## Calculated volume per atom, electronic permittivity, Young's modulus and static permittivity for crystals of four elements

For 12 crystals of four elements, the volume per atom, electronic permittivity, Young's modulus and static permittivity were calculated with PBEsol, using VASP 6.6.1. The results are collected in the table that follows.

```
crystal     structure  volume per atom (Å³)  electronic relative permittivity  Young's modulus (GPa)  static relative permittivity
TiMoN2O2         C2/m                  12.4                              10.0                 178.15                            66
Sc2AlInN4        P2/m                  10.9                               8.5                 323.16                            51
Sc2CuAgO4       P-6m2                  13.1                               6.1                 116.80                            13
Sr3LiAsO6        R-3c                  12.9                               3.8                 151.43                            13
Sc2GaCu3O6       C2/m                  12.1                               6.1                 130.20                            13
ScAlCu2O4       P-3m1                  11.3                               5.9                 151.53                            11
Cd2MoSiO7          Cm                  13.7                               4.2                  86.48                            11
AlGaB2N4        P-42m                   8.2                               5.2                 440.82                            10
LaYP2O8         I-4m2                  12.7                               3.4                 127.08                            10
Be4CdSe4S        Imm2                  18.3                               6.3                 105.37                             9
Mg2AlCuS4       I-42m                  20.2                               5.3                  63.90                             8
LiMg2AlSe4      I-42m                  24.6                               4.9                  42.10                             7
```

The spread in Young's modulus is bounded by LiMg2AlSe4, at 42.10 GPa, and AlGaB2N4, at 440.82 GPa. The table points to an inverse tendency: the volume per atom mostly declines as the Young's modulus grows. One departure from the rule concerns TiMoN2O2 and Sc2GaCu3O6. Although TiMoN2O2 has the higher Young's modulus (178.15 GPa, compared with 130.20 GPa), its volume per atom of 12.4 Å³ is larger than the 12.1 Å³ of Sc2GaCu3O6. Those 3 crystals that contain nitrogen average 314.04 GPa in Young's modulus, while the remaining ones average 108.32 GPa.